**Calculated mean nearest-neighbour distance, maximum zone-centre phonon frequency without LO shift and minimum optical phonon frequency of crystals of two elements**

Each of the 14 crystals of two elements below is given with its mean nearest-neighbour distance, maximum zone-centre phonon frequency without LO shift and minimum optical phonon frequency. These were calculated with HSEsol in the unnamed plane-wave code.

| crystal | structure | mean nearest-neighbour distance (Å) | max. phonon at Γ, no LO shift (cm⁻¹) | min. optical phonon at Γ (cm⁻¹) |
|---|---|---|---|---|
| SiC | P3m1 | 1.8753 | 966 | 170.8 |
| MoSi2 | Cmcm | 2.5539 | 383 | 158.7 |
| MoB | Cmcm | 2.0666 | 709 | 212.9 |
| NiMo | Pmma | 2.5444 | 261 | 56.0 |
| IrMo | Pmma | 2.6838 | 232 | 39.8 |
| Ta2Ru | I4/mmm | 2.7345 | 217 | 158.5 |
| NiS | NiAs type | 2.3286 | 295 | 120.0 |
| TiSi2 | Cmcm | 2.4731 | 485 | 205.7 |
| CoMo | Pmma | 2.5298 | 272 | 74.4 |
| Zr2N | CdI2 type | 2.2521 | 527 | 162.6 |
| RuMo | Pmma | 2.6356 | 211 | -55.3 |
| V2Ga | I4/mmm | 2.5255 | 311 | 216.6 |
| Fe3Pt | Cu3Au type | 2.6457 | 263 | 123.3 |
| BaSi2 | CdI2 type | 2.7059 | 424 | 145.8 |

- Most pairs of crystals follow one pattern. The one with the higher maximum zone-centre phonon frequency without LO shift has the smaller mean nearest-neighbour distance.
- BaSi2 and NiMo go against this. The maximum zone-centre phonon frequency without LO shift of BaSi2 is higher, 424 cm⁻¹ against 261 cm⁻¹. Yet its mean nearest-neighbour distance is larger, 2.7059 Å against 2.5444 Å.
- Ta2Ru has the largest mean nearest-neighbour distance in the table, 2.7345 Å. SiC has the smallest mean nearest-neighbour distance, 1.8753 Å.

Read negative values in the phonon table as imaginary frequencies. Any imaginary frequency marks the structure as unstable in this form.